Calculated maximum shift of a host atom and density of states near the Fermi level for point defects in crystals that contain niobium

This brief covers 7 point defects in crystals that contain niobium. For each, it gives maximum shift of a host atom and density of states near the Fermi level. The values come from PBEsol calculations run in Quantum ESPRESSO 7.5.

\begin{tabular}{lrrrr}
\hline
crystal & crystal structure & defect & max. shift of a host atom (Å) & DOS within 0.4 eV of the Fermi level (states/eV per atom) \\
\hline
Nb & bcc & Nb interstitial, cell of 33 atoms & 1.15 & 1.08 \\
ZrNbO4 & P-4m2 & Nb interstitial, −2.4\% biaxial strain in the (001) plane, cell of 25 atoms & 0.31 & 0.49 \\
Nb6CN2 & P-3m1 & C interstitial, cell of 37 atoms & 0.17 & 0.42 \\
ZrTiNbN3 & Imm2 & Ti vacancy, cell of 29 atoms & 0.13 & 0.38 \\
TiNbCN & P4/mmm & Nb vacancy, cell of 31 atoms & 0.08 & 0.37 \\
ZrNbCN & P4/mmm & O interstitial, cell of 33 atoms & 0.27 & 0.35 \\
TiNb7N8 & Pmm2 & N vacancy (site 3 of 4), cell of 31 atoms & 0.04 & 0.32 \\
\hline
\end{tabular}

No crystal here exceeds the Nb interstitial in Nb in maximum shift of a host atom, at 1.15 Å. None falls below the N vacancy in TiNb7N8, at 0.04 Å. The trend is positive. A larger maximum shift of a host atom usually comes with a higher density of states near the Fermi level. The O interstitial in ZrNbCN and the Ti vacancy in ZrTiNbN3 form an exception. The O interstitial in ZrNbCN has a larger maximum shift of a host atom (0.27 Å against 0.13 Å). Its density of states near the Fermi level is lower all the same (0.35 states/eV per atom against 0.38 states/eV per atom). Mean maximum shift of a host atom: 0.08 Å for the 3 crystals that contain titanium, 0.47 Å for all others.